# Poisson's ratio and Young's modulus computed for a set of crystals that contain aluminium

Using SevenNet-l3i5 in SevenNet, we computed the Poisson's ratio and Young's modulus of 14 crystals that contain aluminium. The table summarizes these results.

| crystal | structure | Poisson's ratio | Young's modulus (GPa) |
|---|---|---|---|
| MgZrAlRu | F-43m | 0.45 | 36.7 |
| AlInCu3O6 | R3m | 0.44 | 52.9 |
| TaAlWMo | F-43m | 0.41 | 125.0 |
| AlWMo3S8 | R3m | 0.39 | 55.0 |
| Zr10AlIn6Sn | P-31m | 0.37 | 74.1 |
| Al2CuSe4 | spinel | 0.36 | 57.1 |
| Nb3Al3N8 | Pm | 0.34 | 112.6 |
| Al4NiCu | P4/mmm | 0.34 | 108.9 |
| Al2CuAuO4 | P-6m2 | 0.33 | 174.6 |
| Sc5Al2As7 | C2/m | 0.32 | 88.3 |
| Hf2AlB2 | Cmmm | 0.29 | 236.2 |
| MgSc3ZnAlO8 | R3m | 0.29 | 185.3 |
| GaAlP2 | P-4m2 | 0.28 | 104.3 |
| LaLuAl2O6 | R3 | 0.26 | 240.6 |

We observe an inverse trend between the Young's modulus and the Poisson's ratio. Exceptions may occur. Compare TaAlWMo with Sc5Al2As7. The Young's modulus is higher for TaAlWMo (125.0 GPa against 88.3 GPa). The Poisson's ratio is higher for TaAlWMo (0.41 against 0.32). We separate the 4 crystals that contain oxygen from the rest. Their mean Young's modulus is 163.3 GPa, against 99.8 GPa for the others. At 240.6 GPa, LaLuAl2O6 shows the highest Young's modulus of the set. MgZrAlRu shows the lowest, with 36.7 GPa. Calculations of this kind do not establish that each crystal can be made. Some of these crystals exist only on paper.